**The minimum direct gaps of crystals that contain silicon**

This table gives the minimum direct gaps of 11 crystals that contain silicon. The figures were calculated, using DSH within VASP 6.6.1. The crystal structures had been relaxed beforehand with a different method, r2SCAN. Unlike the other columns, the mean atomic mass is fixed by the formula and was not computed.

| crystal | structure | mean atomic mass (u) | minimum direct gap (eV) |
|---|---|---|---|
| SiO2 | P1 | 20.03 | 11.086 |
| HfSiO4 | I4_1/amd | 45.10 | 9.115 |
| Y2Si2O7 | C2/m | 31.45 | 8.550 |
| Hf2SiGeO8 | I-4m2 | 48.81 | 8.175 |
| Zr2SiGeO8 | I-4m2 | 34.26 | 8.074 |
| Ti2SiGeO8 | I-4m2 | 27.04 | 5.320 |
| SiGeSn2O8 | I-4m2 | 38.84 | 4.721 |
| ZnSiN2 | R-3m | 30.37 | 4.694 |
| Y2Si2S7 | C2/m | 41.67 | 3.489 |
| Y2Si2Se7 | C2/m | 71.53 | 2.204 |
| MgSiP2 | I-42d | 28.58 | 2.202 |

The minimum direct gap and the mean atomic mass show no obvious connection across these crystals. Compare Y2Si2Se7 and MgSiP2: their minimum direct gaps are almost equal, at 2.204 eV and 2.202 eV, whereas their mean atomic masses differ markedly, at 71.53 u and 28.58 u.